Crystals that contain titanium: calculated minimum direct gap and maximum zone-centre phonon frequency without LO shift

Calculations with PBEsol, run in GPAW, gave the minimum direct gap and maximum zone-centre phonon frequency without LO shift of 12 crystals that contain titanium, which are listed in the table.

| crystal | minimum direct gap (eV) | max. phonon at Γ, no LO shift (cm⁻¹) |
|---|---|---|
| TiSn3S8 (R-3m) | 0.5 | 331 |
| TiSiO4 (P6_3mc) | 4.1 | 1130 |
| ZrTiGe2O6 (I4mm) | 2.5 | 836 |
| CaTi2PbO6 (Pmm2) | 2.6 | 746 |
| TiNiSi (half-Heusler) | 1.3 | 345 |
| HfTiPb2O6 (Fm-3m) | 2.4 | 836 |
| TiSiC2 (R3m) | 1.4 | 753 |
| TiCoSb (half-Heusler) | 1.8 | 268 |
| TiGeO3 (cubic perovskite) | 2.1 | 584 |
| Ti2Pt2SiGe (R3m) | 1.2 | 326 |
| Ti2N2O (Cmc2_1) | 2.2 | 869 |
| KScTi2O6 (P4/mmm) | 2.0 | 839 |

A larger minimum direct gap tended to go with a higher maximum zone-centre phonon frequency without LO shift in this set. The tendency did not hold for CaTi2PbO6 and KScTi2O6. Although the minimum direct gap of CaTi2PbO6 was larger (2.6 eV, compared with 2.0 eV), its maximum zone-centre phonon frequency without LO shift came out lower (746 cm⁻¹, compared with 839 cm⁻¹).